For 14 crystals of space group Pmm2 that contain nitrogen, density of states near the Fermi level and volume per atom were calculated with PBEsol in Quantum ESPRESSO. The table sums up what came out.

```
crystal	DOS within 0.2 eV of the Fermi level (states/eV per atom)	volume per atom (Å³)
AlGa3As3N	0.04	19.086
AlGaAsN	0.17	16.044
InBAsN	0.27	15.736
GaBAsN	0.36	13.392
AlBAsN	0.20	12.129
NbVCN	0.51	11.348
ZrNbN2	0.52	11.300
ZrHfNb2N4	0.36	10.973
HfTa2NbN4	0.40	10.866
NbWCN	0.12	10.501
NbMoCN	0.15	10.421
HfCrN2	0.22	9.755
NbVN2	0.14	9.554
CrWN2	0.61	9.044
```

The largest volume per atom in the table belongs to AlGa3As3N, at 19.086 Å³, and the smallest to CrWN2, at 9.044 Å³. There is no obvious pattern connecting volume per atom with density of states near the Fermi level in the table. The 3 crystals that contain gallium have a mean volume per atom of 16.174 Å³, against 11.057 Å³ for the rest.